The table lists the mean nearest-neighbour distance and band gap of 10 crystals of space group Cm, which I calculated with PBEsol in VASP.

```
crystal      mean nearest-neighbour distance (Å)  band gap (eV)
Mg2CdGeO4                                   2.05          0.260
Al2In2As3P                                  2.47          0.817
Zn3HgSe4                                    2.47          0.450
In2Sb2Te5Se                                 2.91          0.000
TaW3Si7Ge                                   2.61          0.000
GaGe11                                      2.66          0.000
AlGa5P4N2                                   2.13          0.269
AlIn6Sb2As5                                 2.62          0.000
MgZr2ZnO6                                   2.04          2.707
YSc3Al2N6                                   1.99          2.023
```

Most crystals with a larger band gap have a smaller mean nearest-neighbour distance. An exception to this tendency: Al2In2As3P has a band gap of 0.817 eV, above the 0.260 eV of Mg2CdGeO4, but its mean nearest-neighbour distance (2.47 Å) is larger than that of Mg2CdGeO4 (2.05 Å).